### Calculated minimum direct gap and electron affinity for films that contain hydrogen

We start from 8 films that contain hydrogen. For each of them the table gives the minimum direct gap and electron affinity, calculated at the r2SCAN level with the unnamed plane-wave code.

```
crystal         crystal structure                              film  minimum direct gap (eV)  electron affinity (eV)
KAlHF3(100)                     –             7 Å, H at the surface                    6.732                     1.0
NaHO(010)                  P2_1/m                             8.4 Å                    3.291                     1.2
Li2HCl(10-10)                R-3m                             6.7 Å                    3.733                     1.4
MgH2(001)                  rutile                             4.5 Å                    3.907                     1.5
RbGaSbH(11-20)               P3m1                             6.5 Å                    1.418                     2.5
LaHS(100)                  P4/nmm                            12.2 Å                    1.126                     2.9
Si3SnH(100)                     –  13 Å, H-capped, H at the surface                    1.116                     3.7
Ge3H(111)                       –  10 Å, H-capped, H at the surface                    0.784                     3.8
```

Crystals with a larger electron affinity mostly have a smaller minimum direct gap, although this is a tendency rather than a strict rule. Compare MgH2(001) with NaHO(010). Although MgH2(001) has the larger electron affinity of the two (1.5 eV against 1.2 eV), its minimum direct gap of 3.907 eV is larger than the 3.291 eV of NaHO(010). Of the crystals in the table, Ge3H(111) has the largest electron affinity, 3.8 eV, and KAlHF3(100) has the smallest, 1.0 eV.